Using PBEsol in FLEUR, I worked out the minimum direct gaps for 10 crystals that contain oxygen, and these calculated values make up the table below. The mean atomic mass was not calculated but simply worked out from each formula.

```
crystal             mean atomic mass (u)  minimum direct gap (eV)
Lu8Te3SO8 (P4/mmm)                  97.1                    1.192
BaO (zinc blende)                   76.7                    3.569
HfTiPb2O6 (R3m)                     73.7                    2.718
SrSb2O6 (P-31m)                     47.5                    3.274
LiTaO3 (R-3c)                       47.2                    3.329
BeWO4 (F-43m)                       42.8                    4.920
MgZn3O4 (I-42m)                     35.6                    1.283
Ca2ZrTiO6 (I4/m)                    31.5                    2.896
KO (P6_3/mmc)                       27.5                    2.235
Be4TeO7 (F-43m)                     23.0                    1.441
```

Of the crystals in the table, BeWO4 has the largest minimum direct gap (4.920 eV) and Lu8Te3SO8 has the smallest minimum direct gap (1.192 eV). For these crystals, the mean atomic mass and the minimum direct gap seem to vary independently of each other.